For 12 oxygen interstitials, the gap between filled and empty levels, maximum shift of a host atom and defect formation energy were computed with PBE. The program used was the unnamed code. The table summarises the results.

| crystal | crystal structure | defect | gap between filled and empty levels (eV) | max. shift of a host atom (Å) | defect formation energy (eV) |
|---|---|---|---|---|---|
| GdPtBi | half-Heusler | O interstitial, cell of 25 atoms | 0.00 | 0.525 | -1.743 |
| BPO4 | I-4 | O interstitial, cell of 49 atoms | 4.73 | 0.720 | 2.676 |
| BaSnP2O8 | C2/m | O interstitial, cell of 37 atoms | 3.71 | 1.044 | 1.789 |
| MgCdS2 | P3m1 | O interstitial, cell of 37 atoms | 1.91 | 0.685 | -0.610 |
| Cd5SeS4 | R3m | O interstitial, cell of 31 atoms | 0.54 | 0.626 | 0.115 |
| MnCO3 | R-3c | O interstitial, cell of 41 atoms | 1.84 | 0.734 | 2.470 |
| KBa4Sb3O | I4/mcm | O interstitial, cell of 37 atoms | 1.07 | 0.286 | -2.264 |
| MnNiO3 | R-3 | O interstitial, cell of 41 atoms | 0.66 | 0.671 | 2.963 |
| LaHf2AgO6 | Pmn2_1 | O interstitial, cell of 41 atoms | 2.75 | 0.780 | 1.020 |
| Al2Os | I4/mmm | O interstitial, −1.6% biaxial strain in the (001) plane, cell of 28 atoms | 0.40 | 0.410 | -0.910 |
| ZnHg2Te3 | C2 | O interstitial, cell of 25 atoms | 0.64 | 0.397 | -0.944 |
| RbK5S6 | Amm2 | O interstitial, cell of 37 atoms | 1.35 | 0.345 | -1.407 |

There is a general tendency for the maximum shift of a host atom to be larger where the defect formation energy is higher. The trend does not hold for the O interstitial in MnNiO3 and the O interstitial in LaHf2AgO6. Although the defect formation energy of the O interstitial in MnNiO3 is higher (2.963 eV compared with 1.020 eV), its maximum shift of a host atom of 0.671 Å is smaller than the 0.780 Å of the O interstitial in LaHf2AgO6. A further exception concerns the O interstitial in BPO4 and the O interstitial in BaSnP2O8: the O interstitial in BPO4 has the higher defect formation energy (2.676 eV against 1.789 eV), yet its maximum shift of a host atom is smaller than that of the O interstitial in BaSnP2O8 (0.720 Å against 1.044 Å). The maximum shift of a host atom ranges from 0.286 Å for the O interstitial in KBa4Sb3O to 1.044 Å for the O interstitial in BaSnP2O8. It is useful to divide the table into two groups. For the 6 crystals that contain oxygen, the mean maximum shift of a host atom is 0.706 Å. For the other crystals it is 0.498 Å. Each defect is neutral, and its energy is taken relative to the pure elements, with which atoms are exchanged.